The table lists the minimum direct gaps of 18 crystals of space group P3m1, calculated with WC in SIESTA 5.4.2. The structures come from a prior relaxation with PBEsol. Unlike the other columns, the mean atomic mass follows directly from the formula.

```
crystal     mean atomic mass (u)  minimum direct gap (eV)
AlIn2N3                    49.77                    0.285
GaInAsP                    72.61                    0.317
AlGa2In3N6                 49.58                    0.370
GaInN2                     53.14                    0.372
MgZn2CdO4                  41.43                    0.514
AlGa7As8                   69.65                    0.576
InBSbP                     69.59                    0.616
GaAlAs2                    61.64                    0.761
NaLiS2                     23.51                    1.121
Al2InN3                    35.13                    1.290
Zn3SeS2                    56.54                    1.689
Sc2InN3                    41.13                    1.782
Y3AlN4                     43.72                    2.070
Al3As2P                    43.63                    2.231
ScAl4BN6                   20.64                    2.339
AlGa2N3                    34.74                    2.442
ScAlN2                     24.99                    3.266
Al4GaBN6                   22.71                    3.637
```

Of all entries, Al4GaBN6 reaches the largest minimum direct gap (3.637 eV), while AlIn2N3 stays at the smallest (0.285 eV). Crystals with a larger minimum direct gap mostly have a lower mean atomic mass. Zn3SeS2 breaks the pattern relative to MgZn2CdO4. Its minimum direct gap is larger (1.689 eV against 0.514 eV), and still its mean atomic mass is higher (56.54 u against 41.43 u). Likewise, AlGa7As8 shows a larger minimum direct gap than AlIn2N3 (0.576 eV versus 0.285 eV) and still has a mean atomic mass (69.65 u) that is higher than that of AlIn2N3 (49.77 u). We split the table: the 3 crystals that contain scandium average 2.462 eV in minimum direct gap, the others 1.219 eV.